### Calculated effective electron mass and minimum direct gap for crystals that contain tin

Calculations with AM05 in SIESTA gave the effective electron mass and minimum direct gap for 9 crystals that contain tin, which are tabulated below. The crystal structures had been relaxed with PBE before these calculations.

| crystal | electron mass (mₑ) | minimum direct gap (eV) |
|---|---|---|
| LaTiAlSnO6 (F-43m) | 1.39 | 2.16 |
| Si2SnO6 (C222) | 0.63 | 3.17 |
| SnPb2O4 (P4_2/mbc) | 0.31 | 2.01 |
| Ba2TiSnO6 (P4/mmm) | 0.28 | 1.79 |
| HfZn2SnO6 (R3) | 0.28 | 2.52 |
| SrAl2SnO6 (R32) | 0.24 | 0.62 |
| Ge2Sn2Te3Se (Cm) | 0.22 | 0.48 |
| SiSn3O8 (Pmmm) | 0.18 | 0.55 |
| ZnCdSn2O6 (R3) | 0.16 | 1.11 |

The largest minimum direct gap in the table was found for Si2SnO6, at 3.17 eV, and the smallest for Ge2Sn2Te3Se, at 0.48 eV. Crystals with a larger minimum direct gap mostly showed a larger effective electron mass as well. The tendency did not hold for ZnCdSn2O6 compared with Ge2Sn2Te3Se: with a larger minimum direct gap (1.11 eV against 0.48 eV), ZnCdSn2O6 had a smaller effective electron mass, 0.16 mₑ against 0.22 mₑ.